**Mean nearest-neighbour distance, formation energy and band gap for a set of crystals of space group Pc**

The following table gathers calculated mean nearest-neighbour distance, formation energy and band gap for 13 crystals of space group Pc. The calculations were performed in Quantum ESPRESSO 7.5 at the PBEsol level.

```
crystal      mean nearest-neighbour distance (Å)  formation energy (eV/atom)  band gap (eV)
Na2CaZrS4                                  2.598                       -1.58            1.7
CaZrHg2S4                                  2.543                       -1.05            1.0
Zn2Cd4Se3S3                                2.456                       -0.61            0.8
CaZrCu2S4                                  2.349                       -1.20            0.8
Cs2ZnCdO3                                  2.262                       -1.20            0.9
ZrNbO4                                     2.057                       -3.01            0.0
HfVO4                                      1.896                       -2.98            0.0
ZrGeO4                                     1.870                       -2.62            3.6
TiVO4                                      1.852                       -2.77            0.0
CdSe2C2                                    1.846                        0.86            0.0
ZnSe2C2                                    1.814                        0.82            0.0
HgSe2C2                                    1.718                        0.60            1.8
Li2BeSiO4                                  1.714                       -2.70            6.0
```

Within this table, the band gap and the formation energy show no clear relation to one another.